### Results for point defects in crystals that contain antimony: distance to the site's neighbours and change in volume per atom

The following 12 point defects in crystals that contain antimony were calculated with PBE. The program was VASP. The table shows their distance to the site's neighbours and change in volume per atom.

```
crystal      crystal structure                                                               defect  mean distance to neighbours (Å)  change in volume (%)
LaCuSbO                 P4/nmm                                                             12.5% Ge                             2.41                -2.447
Al3SbAs2                  P3m1                                            P-doped, cell of 24 atoms                             2.45                -1.014
Al2Ga2InSb5                R3m                                           Ge-doped, cell of 30 atoms                             2.59                -1.923
MnNi2Sb                Heusler                                                             6.25% Li                             2.67                 0.540
YPtSb             half-Heusler                                                                25% V                             2.67                -3.673
In3SbAsN                  P3m1                                           Se-doped, cell of 24 atoms                             2.75                 1.351
GaSb                       R3m  Hg-doped, −1.5% biaxial strain in the (111) plane, cell of 32 atoms                             2.76                 0.496
AlSb               zinc blende                                                               25% Te                             2.78                 2.409
GaIn4Sb3As2                R3m                                           Sn-doped, cell of 30 atoms                             2.81                 0.732
Al3Ga2Sb4As                R3m                                                               25% Hg                             2.84                 1.426
GaInSb2                     Cm                                                             16.7% Te                             2.89                 3.165
Al2GaInSb4                  Cm                                           Sn-doped, cell of 32 atoms                             2.89                 2.462
```

The mean distance to the site's neighbours is 2.80 Å among the 6 crystals that contain gallium. It is 2.62 Å among all other entries. Crystals with a larger change in volume per atom tend to have a larger distance to the site's neighbours as well. The rule is not strict. Not every pair follows this. P-doped Al3SbAs2 has a change in volume per atom of -1.014 %, and YPtSb with 25% V one of -3.673 %. The distance to the site's neighbours of P-doped Al3SbAs2 is smaller, however, at 2.45 Å compared with 2.67 Å.